The following table holds the minimum direct gap, density and mean nearest-neighbour distance of 10 crystals of space group I-4. Each value was obtained from a PBEsol+D3 calculation in SIESTA.

\begin{tabular}{lrrr}
\hline
crystal & minimum direct gap (eV) & density (g/cm³) & mean nearest-neighbour distance (Å) \\
\hline
HgAl2Se4 & 1.65 & 5.43 & 2.448 \\
AlGaCu2Te4 & 0.85 & 5.69 & 2.571 \\
ZnCdSi2As4 & 1.00 & 4.95 & 2.404 \\
BPO4 & 8.04 & 2.95 & 1.484 \\
AlGaCu2Se4 & 0.75 & 5.23 & 2.399 \\
AlGaCu2S4 & 1.57 & 4.04 & 2.269 \\
Cd5Te4Se & 0.78 & 5.95 & 2.705 \\
Al2CdSe4 & 2.14 & 4.59 & 2.444 \\
Ga5Sb4P & 0.33 & 5.42 & 2.505 \\
ZnAl2Se4 & 2.32 & 4.51 & 2.409 \\
\hline
\end{tabular}

As a rule, a larger minimum direct gap goes with a lower density, though the rule need not hold for every pair. The tendency does not hold for HgAl2Se4 and ZnCdSi2As4. Although the minimum direct gap is larger for HgAl2Se4, at 1.65 eV compared with 1.00 eV, its density of 5.43 g/cm³ is higher than the 4.95 g/cm³ of ZnCdSi2As4.

At 8.04 eV, the minimum direct gap of BPO4 is the largest in the table. At the other end stands Ga5Sb4P, with 0.33 eV. Consider AlGaCu2S4 1.57 eV, AlGaCu2Se4 0.75 eV, AlGaCu2Te4 0.85 eV. These crystals differ in a single element from one group, yet their minimum direct gap changes direction within the series. Whether each of these crystals can actually be made is not settled by such calculations. Some are known only on paper.